Crystals of the CsCl type: elastic constant C44 and lattice parameter a

Listed below are 17 crystals of the CsCl type with their elastic constant C44 and lattice parameter a, as calculated with PET-OMAD-S in UPET.

| crystal | C44 (GPa) | a (Å) |
|---|---|---|
| AlRh | 113 | 2.970 |
| CuPd | 105 | 2.961 |
| ScAl | 90 | 3.344 |
| BePd | 83 | 2.798 |
| InRh | 81 | 3.188 |
| TiCu | 64 | 3.036 |
| MgPd | 63 | 3.144 |
| AlCu | 62 | 2.955 |
| ScNi | 54 | 3.121 |
| CdAg | 53 | 3.308 |
| ScAu | 53 | 3.354 |
| ScPd | 47 | 3.265 |
| CaPd | 29 | 3.467 |
| LiTl | 24 | 3.416 |
| LiLa | 18 | 3.819 |
| CsAu | 10 | 4.159 |
| TiMo | 10 | 3.126 |

In the series BePd 83 GPa, MgPd 63 GPa, CaPd 29 GPa, each replacement by the next element down the same group lowered the elastic constant C44. Crystals with a larger lattice parameter a tended to have a lower elastic constant C44. An exception was ScAl: its lattice parameter a of 3.344 Å was larger than the 3.121 Å of ScNi, yet its elastic constant C44, 90 GPa, was higher than that of ScNi, 54 GPa.